### Density, formation energy and mean nearest-neighbour distance of crystals of space group P4mm that contain phosphorus

The density, formation energy and mean nearest-neighbour distance given below were computed for 13 crystals of space group P4mm that contain phosphorus at the PBE level, with VASP used for all runs.

```json
[
  {"crystal": "Li2Mn2AsP", "density (g/cm³)": 4.08, "formation energy (eV/atom)": -0.573, "mean nearest-neighbour distance (Å)": 2.4779},
  {"crystal": "Cu2GeAsP", "density (g/cm³)": 5.63, "formation energy (eV/atom)": 0.146, "mean nearest-neighbour distance (Å)": 2.4984},
  {"crystal": "CaPd2AsP", "density (g/cm³)": 6.46, "formation energy (eV/atom)": -0.760, "mean nearest-neighbour distance (Å)": 2.5770},
  {"crystal": "Zn2PbAsP", "density (g/cm³)": 6.10, "formation energy (eV/atom)": -0.026, "mean nearest-neighbour distance (Å)": 2.6130},
  {"crystal": "SrPd2AsP", "density (g/cm³)": 6.89, "formation energy (eV/atom)": -0.782, "mean nearest-neighbour distance (Å)": 2.6516},
  {"crystal": "Mn2Pb2AsP", "density (g/cm³)": 8.28, "formation energy (eV/atom)": -0.098, "mean nearest-neighbour distance (Å)": 2.6559},
  {"crystal": "BaPd2AsP", "density (g/cm³)": 6.91, "formation energy (eV/atom)": -0.782, "mean nearest-neighbour distance (Å)": 2.6588},
  {"crystal": "Hf2Si2PI", "density (g/cm³)": 7.91, "formation energy (eV/atom)": -0.615, "mean nearest-neighbour distance (Å)": 2.6828},
  {"crystal": "Ba2Pd4Si3P", "density (g/cm³)": 6.71, "formation energy (eV/atom)": -0.659, "mean nearest-neighbour distance (Å)": 2.6936},
  {"crystal": "BaPd2SbP", "density (g/cm³)": 7.01, "formation energy (eV/atom)": -0.734, "mean nearest-neighbour distance (Å)": 2.7078},
  {"crystal": "Zn2PbBiP", "density (g/cm³)": 7.23, "formation energy (eV/atom)": 0.092, "mean nearest-neighbour distance (Å)": 2.7258},
  {"crystal": "Hf2Ge2PI", "density (g/cm³)": 8.88, "formation energy (eV/atom)": -0.531, "mean nearest-neighbour distance (Å)": 2.7355},
  {"crystal": "Zr2Ge2PI", "density (g/cm³)": 6.40, "formation energy (eV/atom)": -0.662, "mean nearest-neighbour distance (Å)": 2.7517}
]
```

The values of formation energy show no clear dependence on mean nearest-neighbour distance here. The mean formation energy is -0.011 eV/atom for the 3 crystals that contain lead and -0.595 eV/atom for all others in the table.